The table lists 8 crystals that contain iron. For each, it gives the volume per atom and net spin moment per atom. All values were calculated with PBE in VASP.

| crystal | volume per atom (Å³) | net moment per atom (μB) |
|---|---|---|
| LaIn4Fe (Pmma) | 23.5 | 0.0 |
| NaFe4Sb12 (Im-3) | 22.9 | 0.2 |
| TlFe2Sb2 (I4cm) | 21.2 | 0.8 |
| NaFe3Si2 (Imma) | 14.1 | 0.8 |
| Ti2MnFe (P4/mmm) | 13.1 | 0.1 |
| AlGaFe4Co6 (I4/mmm) | 11.6 | 1.6 |
| Fe7Ni (Im-3m) | 11.6 | 2.2 |
| ZnFe12Co10B6 (Fm-3m) | 10.1 | 1.3 |

Compare the volume per atom with the net spin moment per atom. Crystals with a larger volume per atom mostly have a smaller net spin moment per atom. This is a tendency, not a rule. Not every pair fits. TlFe2Sb2 has the larger volume per atom, 21.2 Å³ compared with 13.1 Å³ for Ti2MnFe. Its net spin moment per atom, 0.8 μB, is larger than the 0.1 μB of Ti2MnFe. The top value of the net spin moment per atom belongs to Fe7Ni: 2.2 μB. The bottom value belongs to LaIn4Fe: 0.0 μB.